Using VASP with HSE06+D3(BJ), the band gap and electron affinity of 13 films that contain indium were calculated, and they are listed in the following table. All structures used here had first been relaxed with r2SCAN.

| crystal | crystal structure | film | band gap (eV) | electron affinity (eV) |
|---|---|---|---|---|
| Ga3In2As4P(11-20) | R3m | 6.1 Å | 1.0 | 4.4 |
| GaIn2Sb2As(010) | Imm2 | 6.6 Å | 0.6 | 4.4 |
| AlIn2SbAs2(100) | Imm2 | 6.5 Å | 0.9 | 4.4 |
| In3P2N(11-20) | P3m1 | 7.9 Å | 1.5 | 4.3 |
| In3Sb2As(100) | I-4m2 | 6.8 Å | 0.8 | 4.2 |
| InAs(110) | zinc blende | 6.4 Å | 1.1 | 4.2 |
| InGaZnO4(11-20) | R3m | 8.3 Å | 3.0 | 4.2 |
| In2SbP(11-20) | P3m1 | 6.7 Å | 1.3 | 4.1 |
| In3AsPN(010) | Cm | 8.1 Å | 1.6 | 4.0 |
| GaIn2SbAs2(010) | Imm2 | 19.3 Å | 1.0 | 4.0 |
| Al2GaIn2P5(11-20) | R3m | 8.0 Å | 2.1 | 3.8 |
| Al2InSb2As(010) | Cm | 4.4 Å | 2.1 | 3.5 |
| Ga2InSbAs2(11-20) | P3m1 | 4.3 Å | 2.1 | 3.5 |

The band gap of InGaZnO4(11-20), 3.0 eV, is the largest value in the table, and that of GaIn2Sb2As(010), 0.6 eV, is the smallest. Crystals with a larger electron affinity mostly have a smaller band gap. In3P2N(11-20) goes against this tendency: its electron affinity is larger than that of GaIn2SbAs2(010) (4.3 eV against 4.0 eV), yet its band gap is larger (1.5 eV against 1.0 eV). Taking the 9 crystals that contain arsenic separately, their mean band gap is 1.2 eV, compared with 2.0 eV for the remaining crystals.